Calculated band gap, ionisation energy and electron affinity for sheets that contain sulfur

We look at 9 sheets that contain sulfur. Their band gap, ionisation energy and electron affinity were calculated with LDA. The code was GPAW. The crystal structures were relaxed beforehand with PBE+D3(BJ).

```
crystal                      form  band gap (eV)  ionisation energy (eV)  electron affinity (eV)
Bi4Se5S                  2 layers          0.404                    5.83                     5.4
ZrHf2Se3S3           single layer          0.488                    5.92                     5.4
WMoS4                single layer          1.777                    6.06                     4.3
PtSnS4                   3 layers          0.980                    6.18                     5.2
PtS2           parallel, S over S          1.246                    6.25                     5.0
Bi2S3         parallel, S over Bi          0.678                    6.29                     5.6
SnP2S6               single layer          1.199                    6.37                     5.2
HfS2        turned 180°, S over S          0.856                    6.49                     5.6
Li3AlGa2S6           single layer          2.637                    7.02                     4.4
```

Sort the crystals by band gap. The electron affinity then mostly falls along the list. So a larger band gap tends to go with a smaller electron affinity. Bi2S3 and Bi4Se5S are one exception. The band gap of Bi2S3 is larger (0.678 eV against 0.404 eV). But its electron affinity is larger (5.6 eV against 5.4 eV). HfS2 versus ZrHf2Se3S3 is likewise an exception. Band gap: 0.856 eV for HfS2, 0.488 eV for ZrHf2Se3S3. So HfS2 has the larger band gap. Electron affinity: 5.6 eV for HfS2, 5.4 eV for ZrHf2Se3S3. So its electron affinity is larger.